The calculations cover 11 crystals of three elements. They were run with LDA (VWN) in FLEUR. The table collects the resulting densities of states near the Fermi level. The crystal structures were relaxed beforehand with PBE. Note the difference in origin: the mean atomic mass is set by the formula, while the other values are calculated.

```
crystal       structure  mean atomic mass (u)  DOS within 0.2 eV of the Fermi level (states/eV per atom)
Hf6GaPb            Pm-3                 168.5                                                      1.055
Cd3Pt3Sn2          Pmm2                 145.0                                                      0.370
Zn3Pt4Sn3          P2/m                 133.3                                                      0.285
LaIrGe3            I4mm                 109.8                                                      0.318
InCuTe2            C2/m                 108.4                                                      0.664
HfWN2             P-6m2                  97.6                                                      0.179
NbCoSb     half-Heusler                  91.2                                                      1.459
ZrHf4C5          I4/mmm                  86.5                                                      0.140
Al2Ni3Cu3          R-3m                  52.6                                                      0.494
Zr3TiN4          P4/mmm                  47.2                                                      0.380
Al2CoCu         Heusler                  44.1                                                      0.526
```

For these crystals, the mean atomic mass and the density of states near the Fermi level appear unrelated. Of all crystals in the table, NbCoSb has the highest density of states near the Fermi level, at 1.459 states/eV per atom. The lowest density of states near the Fermi level belongs to ZrHf4C5, at 0.140 states/eV per atom.